## Calculated maximum atomic spin moment and maximum gap near the Fermi level of point defects in crystals that contain oxygen

Listed below are 10 point defects in crystals that contain oxygen with their maximum atomic spin moment and maximum gap near the Fermi level. These are calculated values, obtained with WC in SIESTA. The calculations used crystal structures that had previously been relaxed with PBE.

| crystal | crystal structure | defect | max. spin moment of an atom (μB) | max. gap near the Fermi level (eV) |
|---|---|---|---|---|
| LaAlO3 | I4/mcm | F interstitial, cell of 41 atoms | 0.44 | 2.148 |
| SiO2 | P4_12_12 | Ga-doped, cell of 24 atoms | 0.15 | 5.167 |
| MgZnO2 | R-3m | N-doped, cell of 28 atoms | 0.48 | 1.929 |
| Ti2CoNiO6 | R3 | Fe-doped, cell of 40 atoms | 3.82 | 0.610 |
| La2CrAlO6 | R-3 | Cr vacancy, cell of 39 atoms | 1.92 | 1.116 |
| LiCrO2 | C2/m | O vacancy, cell of 31 atoms | 2.91 | 1.228 |
| CaMn2O4 | Fddd | Co-doped, cell of 28 atoms | 3.56 | 0.208 |
| Sr2LaFeO6 | R-3 | Ba-doped, cell of 30 atoms | 2.44 | 0.645 |
| HfTiO4 | I-4m2 | Bi-doped, cell of 30 atoms | 0.16 | 1.320 |
| Al2O3 | C2/m | Zr-doped, cell of 30 atoms | 0.62 | 3.554 |

In the table, Ga-doped SiO2 has the largest maximum gap near the Fermi level and Co-doped CaMn2O4 the smallest maximum gap near the Fermi level, with values of 5.167 eV and 0.208 eV respectively. Crystals with a larger maximum gap near the Fermi level tend, on the whole, to have a smaller maximum atomic spin moment. For Zr-doped Al2O3 and Bi-doped HfTiO4 the tendency is reversed. The maximum gap near the Fermi level is 3.554 eV for Zr-doped Al2O3 and 1.320 eV for Bi-doped HfTiO4, while the maximum atomic spin moment is 0.62 μB and 0.16 μB, so that the maximum atomic spin moment of Zr-doped Al2O3 is larger despite its larger maximum gap near the Fermi level.